We use MACE 0.3.16 to calculate, with MACE-MPA-0, the minimum optical phonon frequency, volume per atom and density of 10 crystals of space group P4/mmm. The table collects the results.

```
crystal      min. optical phonon at Γ (cm⁻¹)  volume per atom (Å³)  density (g/cm³)
TiCo2Ir                                  145                  12.7           11.674
CoRu2Mo                                  114                  13.5           10.995
TiNbCo6                                  145                  11.9            8.605
GdBi2ClO4                                 55                  17.6            7.951
V13Ni3                                    47                  12.9            6.741
Ba2VMoO6                                -216                  13.7            6.263
Gd2Al4Ga4Co                               68                  18.3            6.262
K2TaSbO6                                  53                  13.1            6.068
La2TiAlS6                                -72                  20.8            4.353
Ca3ZrTi2O9                              -209                  12.7            3.928
```

The density and the minimum optical phonon frequency mostly go up together in this table. Compare V13Ni3 and Gd2Al4Ga4Co. The density of V13Ni3 is higher, 6.741 g/cm³ against 6.262 g/cm³, but its minimum optical phonon frequency is lower: 47 cm⁻¹ against 68 cm⁻¹. Compare Ba2VMoO6 and Gd2Al4Ga4Co. Their density nearly matches (6.263 g/cm³, 6.262 g/cm³), while the minimum optical phonon frequency clearly differs (-216 cm⁻¹, 68 cm⁻¹). If we take the 4 crystals that contain cobalt, their density averages 9.384 g/cm³. The rest average 5.884 g/cm³. The density ranges from 3.928 g/cm³ for Ca3ZrTi2O9 to 11.674 g/cm³ for TiCo2Ir.

In this table, a negative frequency marks an imaginary mode. An imaginary mode tells us that the structure is not stable in this form.